**Results for crystals of space group P3m1: formation energy and mean nearest-neighbour distance**

Runs in the unnamed plane-wave code with r2SCAN+rVV10 gave the formation energy and mean nearest-neighbour distance of the 13 crystals of space group P3m1 listed in the table. Some of these crystals exist only on paper. Calculations of this kind gave no indication whether all of them can be made.

\begin{tabular}{lrr}
\hline
crystal & formation energy (eV/atom) & mean nearest-neighbour distance (Å) \\
\hline
Ti2NbSe2S4 & -1.3898 & 2.46 \\
ZrZnN2 & -1.1802 & 2.03 \\
TiSnSeS3 & -1.0121 & 2.52 \\
Lu2Bi2AsCl & -0.7537 & 2.93 \\
YGa3GeTe7 & -0.4549 & 2.83 \\
ScGe2SbTe5 & -0.4379 & 2.92 \\
GaGeBi3Se7 & -0.3820 & 2.78 \\
WMoN2 & -0.2243 & 1.98 \\
Si5GeC4 & -0.0472 & 1.93 \\
SiC2 & 0.2080 & 1.72 \\
AlB5Sb2N4 & 0.3680 & 1.85 \\
ZrSi2C3 & 0.4078 & 1.87 \\
SiGe3C2 & 0.4301 & 1.98 \\
\hline
\end{tabular}

Of the crystals in the table, SiGe3C2 had the highest formation energy (0.4301 eV/atom) and Ti2NbSe2S4 the lowest formation energy (−1.3898 eV/atom). Crystals with a higher formation energy mostly had a smaller mean nearest-neighbour distance.

ScGe2SbTe5 and Ti2NbSe2S4 were one exception. Although ScGe2SbTe5 had the higher formation energy (−0.4379 eV/atom, against −1.3898 eV/atom for Ti2NbSe2S4), its mean nearest-neighbour distance of 2.92 Å was larger than the 2.46 Å of Ti2NbSe2S4. Averaged over the 4 crystals that contain silicon, the formation energy was 0.2497 eV/atom, against −0.6074 eV/atom for the rest.